### Table of density and volume per atom for crystals of the Cu3Au type

The calculations used LDA as implemented in VASP. They were carried out for 8 crystals of the Cu3Au type. The table gives the resulting density and volume per atom. The mean atomic mass depends only on the formula. It is not an output of the calculations.

| crystal | mean atomic mass (u) | density (g/cm³) | volume per atom (Å³) |
|---|---|---|---|
| K3Pd | 55.93 | 2.8 | 32.8 |
| Ni3Pt | 92.79 | 13.6 | 11.3 |
| ZrRh3 | 99.99 | 11.4 | 14.6 |
| Ba3Lu | 146.74 | 5.6 | 43.6 |
| La3Pb | 155.98 | 8.7 | 29.7 |
| Pt3Rh | 172.04 | 19.8 | 14.4 |
| SrBi3 | 178.64 | 9.8 | 30.1 |
| LaPb3 | 190.13 | 11.2 | 28.3 |

Sorted by volume per atom, the table starts with Ni3Pt at 11.3 Å³. It ends with Ba3Lu at 43.6 Å³. Where the density is higher, the volume per atom is mostly smaller. Ba3Lu does not fit this pattern when set beside K3Pd. Its density is higher, 5.6 g/cm³ against 2.8 g/cm³. Its volume per atom is larger, 43.6 Å³ against 32.8 Å³. Despite a larger volume per atom, Ba3Lu has the higher density. This follows from its mean atomic mass of 146.74 u. The corresponding value for K3Pd is 55.93 u. The mass ratio exceeds the volume ratio. ZrRh3 and LaPb3 are close in density, with 11.4 g/cm³ and 11.2 g/cm³. They are far apart in volume per atom, with 14.6 Å³ and 28.3 Å³.